Surface energy, ionisation energy and minimum direct gap for films that contain zinc

For 12 films that contain zinc, the surface energy, ionisation energy and minimum direct gap were calculated in GPAW with PBEsol. The results are tabulated here.

```
crystal          crystal structure    film  surface energy (J/m²)  ionisation energy (eV)  minimum direct gap (eV)
ZnSiN2(11-20)                 R-3m   7.1 Å                  2.365                     4.6                     0.24
ZnSnBi2(11-20)                 R3m   4.6 Å                  0.379                     4.5                     0.60
ZnHg2Te2Se(100)               Imm2   8.8 Å                  0.202                     5.1                     0.73
ZnSnAs2(110)                 I-42d   8.3 Å                  0.649                     4.9                     0.80
ZnCd2Te2Se(010)               Imm2   8.8 Å                  0.303                     5.2                     1.16
ZnCd2Te3(11-20)               P3m1   9.0 Å                  0.263                     5.3                     1.55
ZnP2(100)                   Pna2_1  18.4 Å                  0.617                     5.0                     1.56
MgZnO2(11-20)                  R3m   6.5 Å                  1.226                     5.6                     2.15
Zn2SiO4(110)                 I-42d   5.0 Å                  0.820                     7.6                     2.80
MgZnTe2(11-20)                P3m1   4.4 Å                  0.278                     5.8                     2.83
CaZnF4(010)                   Cmmm   3.5 Å                  0.650                     6.5                     3.62
ZnCl2(110)                   I-42d   7.8 Å                  0.277                     7.7                     3.80
```

In most cases, the minimum direct gap is larger where the ionisation energy is higher. Compare ZnCd2Te2Se(010) and ZnP2(100): ionisation energy 5.2 eV against 5.0 eV, minimum direct gap 1.16 eV against 1.56 eV. Despite the higher ionisation energy, ZnCd2Te2Se(010) has the smaller minimum direct gap. For ZnCl2(110) the ionisation energy is 7.7 eV, the highest ionisation energy listed. For ZnSnBi2(11-20) it is 4.5 eV, the lowest ionisation energy listed.